## Volume per atom, net spin moment per atom and density for crystals of three elements

Below you will find 7 crystals of three elements. Their volume per atom, net spin moment per atom and density were computed with PBEsol in CP2K 2026.2.

```
crystal    structure  volume per atom (Å³)  net moment per atom (μB)  density (g/cm³)
CrAuO2          R-3m                 11.82                      0.75              9.9
Co5Si3Ge2       P2/m                 11.27                      0.25              7.7
CaFe4Sb12       Im-3                 22.94                      0.12              7.3
AlFe3C         Pm-3m                 10.31                      0.63              6.7
HfVSe4          Cmmm                 23.15                      0.19              6.5
BaCuO2          Pmma                 16.04                      0.24              6.0
Sr3Mn2O8        R-3m                 13.73                      0.31              4.7
```

The net spin moment per atom ranges from 0.12 μB for CaFe4Sb12 up to 0.75 μB for CrAuO2. On the whole, a larger net spin moment per atom goes with a smaller volume per atom in this table. Expect some exceptions. An example that breaks the pattern: CrAuO2 (net spin moment per atom 0.75 μB, volume per atom 11.82 Å³) and Co5Si3Ge2 (net spin moment per atom 0.25 μB, volume per atom 11.27 Å³). Although the net spin moment per atom of CrAuO2 is larger, its volume per atom is larger.